The table below lists the mean nearest-neighbour distance, longitudinal speed of sound, transverse speed of sound and maximum zone-centre phonon frequency without LO shift of 18 crystals that contain tin, as they were calculated with SevenNet-0 in SevenNet 0.13.0.

| crystal | structure | mean nearest-neighbour distance (Å) | longitudinal speed of sound (km/s) | transverse speed of sound (km/s) | max. phonon at Γ, no LO shift (cm⁻¹) |
|---|---|---|---|---|---|
| K2SiSnCO7 | P2_1/m | 1.717 | 4.639 | 2.206 | 1658 |
| Zn2SiSnAs4 | Ama2 | 2.445 | 3.800 | 1.689 | 321 |
| NaLaSn2O6 | Imm2 | 2.143 | 5.767 | 2.944 | 699 |
| HfCd2SnO6 | R3 | 2.109 | 5.553 | 2.923 | 690 |
| Mg2SnF6 | P-62m | 2.075 | 4.847 | 2.447 | 413 |
| Ag2AuSn | P3m1 | 2.892 | 2.643 | 0.757 | 143 |
| Sn4Te2SeS | C2/m | 3.020 | 3.302 | 1.801 | 144 |
| SnSiO4 | F-43m | 1.670 | 7.232 | 3.049 | 1045 |
| Si3GeSn6 | Cm | 2.588 | 3.804 | 1.765 | 403 |
| GeSnSeS3 | Ima2 | 2.499 | 3.667 | 2.037 | 298 |
| CoNiSn2 | Pmma | 2.586 | 4.374 | 1.955 | 214 |
| NiPdSn2 | P-3m1 | 2.653 | 3.877 | 1.415 | 189 |
| KSn2 | cubic Laves | 3.447 | 3.112 | 1.526 | 94 |
| Ba4HfSn3O12 | Im-3m | 2.268 | 5.967 | 3.442 | 714 |
| KTlSnF6 | P3m1 | 2.205 | 2.662 | 1.329 | 518 |
| Sr2ZrSnO6 | P4mm | 2.211 | 6.198 | 3.168 | 738 |
| VSn3TeS7 | R3m | 2.512 | 3.407 | 1.801 | 277 |
| GeSn5N8 | Pm | 1.999 | 5.144 | 2.511 | 738 |

Crystals with a larger mean nearest-neighbour distance tended to have a lower maximum zone-centre phonon frequency without LO shift. One exception was Ba4HfSn3O12: its mean nearest-neighbour distance was larger than that of Mg2SnF6 (2.268 Å against 2.075 Å), yet its maximum zone-centre phonon frequency without LO shift, 714 cm⁻¹, was higher than the 413 cm⁻¹ of Mg2SnF6. Crystals that contain oxygen, of which there were 6, had a mean maximum zone-centre phonon frequency without LO shift of 924 cm⁻¹, compared with 313 cm⁻¹ for all others. Among the crystals of the table, K2SiSnCO7 had the highest maximum zone-centre phonon frequency without LO shift, at 1658 cm⁻¹, and KSn2 the lowest, at 94 cm⁻¹.